The following table holds 14 crystals that contain tin together with their shear modulus and Debye temperature, all calculated by me with PET-OMAD-S in UPET.

| crystal | shear modulus (GPa) | elastic Debye temperature (K) |
|---|---|---|
| Si3Ge2SnC2 (Cmm2) | 47.40 | 414.50 |
| TiAl3WSn (Fdd2) | 47.19 | 341.41 |
| Si4Ge3Sn (P-43m) | 41.51 | 371.03 |
| SiGe4Sn (I-4m2) | 32.13 | 290.25 |
| Si5Sn3 (P-4m2) | 31.67 | 314.65 |
| Zn2Sn2SbP3 (C2) | 31.18 | 286.48 |
| Ca2ZrSnS6 (P2_1/c) | 30.31 | 341.39 |
| Si5Sn3 (Pmm2) | 28.92 | 301.10 |
| Mg2SnPbS4 (Cmmm) | 28.28 | 288.97 |
| ZrSnS4 (Imma) | 26.92 | 298.20 |
| Si3GeSn3 (Cm) | 26.70 | 268.15 |
| Cd2SiSnAs4 (Ama2) | 23.69 | 236.39 |
| CuAu3Sn2Sb2 (P2/m) | 23.02 | 175.57 |
| BaGe2Sn (Cmcm) | 18.61 | 191.65 |

I find the highest shear modulus for Si3Ge2SnC2 (47.40 GPa) and the lowest for BaGe2Sn (18.61 GPa). Crystals with a higher shear modulus mostly have a higher Debye temperature as well. I note an exception in SiGe4Sn and Ca2ZrSnS6: SiGe4Sn has the higher shear modulus (32.13 GPa, against 30.31 GPa for Ca2ZrSnS6), while its Debye temperature of 290.25 K is lower than the 341.39 K of Ca2ZrSnS6. The same happens for Zn2Sn2SbP3 and ZrSnS4. Of the two, Zn2Sn2SbP3 has the higher shear modulus (31.18 GPa, compared with 26.92 GPa for ZrSnS4), and still its Debye temperature, 286.48 K, is lower than the 298.20 K I get for ZrSnS4.